**Band gap and electron affinity of films with (0001) faces that contain silicon**

The table lists the band gap and electron affinity of 6 films with (0001) faces that contain silicon, calculated with PBE in VASP.

\begin{tabular}{lrrrr}
\hline
crystal & crystal structure & film & band gap (eV) & electron affinity (eV) \\
\hline
SiSn(0001) & P-6m2 & 21.1 Å, H-capped & 0.15 & 4.23 \\
Si(0001) & P6\_3/mmc & 15.9 Å, H-capped & 0.67 & 3.86 \\
Si5Se2O8(0001) & – & 9 Å, Se at the surface & 2.38 & 4.03 \\
Si5S2O8(0001) & – & 9 Å, S at the surface & 2.88 & 4.25 \\
SiO2(0001) & P3\_121 & 12.9 Å & 3.67 & 4.69 \\
MgSiO3(0001) & R-3 & 13.7 Å & 4.05 & 1.06 \\
\hline
\end{tabular}

Across this table, band gap and electron affinity are not clearly related. The largest electron affinity in the table belongs to SiO2(0001), 4.69 eV, the smallest to MgSiO3(0001), 1.06 eV.